Calculated volume per atom, density and formation energy of crystals of space group R3m

For 15 crystals of space group R3m I calculated the volume per atom, density and formation energy with MACE-MPA-0, running the calculations in MACE 0.3.16. The table lists the results.

```
crystal        volume per atom (Å³)  density (g/cm³)  formation energy (eV/atom)
Hg2PCl                         29.3            6.614                     -0.1681
TaCuRh3W                       14.8           13.764                      0.0347
NiCuTeSe                       18.1            7.552                     -0.0919
AlCuS2                         19.6            3.278                     -0.7274
TiAl2Co                        14.4            4.619                     -0.1544
Be3HgTe2S2                     21.7            5.227                     -0.3850
ZnHgSe2                        27.2            6.478                     -0.4377
Mg3HgTe4                       35.2            4.625                     -0.7178
Ge4Sn3C                        24.2            5.660                      0.2883
MgZn2CdO4                      13.4            5.128                     -1.7244
Ge3Sn                          26.2            5.337                      0.0395
ZnCdO2                         14.6            5.978                     -1.3094
Lu4CoNiPt2Sb4                  21.7           10.816                     -0.9790
TiSi4C5                        11.1            3.288                     -0.1971
GaIn3P4                        25.3            4.411                     -0.2554
```

Knowing the formation energy of a crystal in this table tells little about its density. The density is highest for TaCuRh3W, at 13.764 g/cm³, and lowest for AlCuS2, at 3.278 g/cm³.